## Calculated maximum atomic spin moment and band gap of crystals of space group P6_3/mmc

Calculated maximum atomic spin moment and band gap for 6 crystals of space group P6_3/mmc. Method: PBE. Code: CP2K 2026.2.

```
crystal  max. spin moment of an atom (μB)  band gap (eV)
YTiO3                                0.49            0.0
MnCoGe                               3.02            0.0
Fe2Si                                2.35            0.0
RbMnBr3                              4.80            1.5
KMnI3                                4.76            1.9
CsMnI3                               4.78            2.1
```

Trend: larger band gap, larger maximum atomic spin moment. It holds for most rows, not all. Compare KMnI3 and RbMnBr3. KMnI3 has the larger band gap, 1.9 eV against 1.5 eV. But its maximum atomic spin moment is smaller, 4.76 μB against 4.80 μB.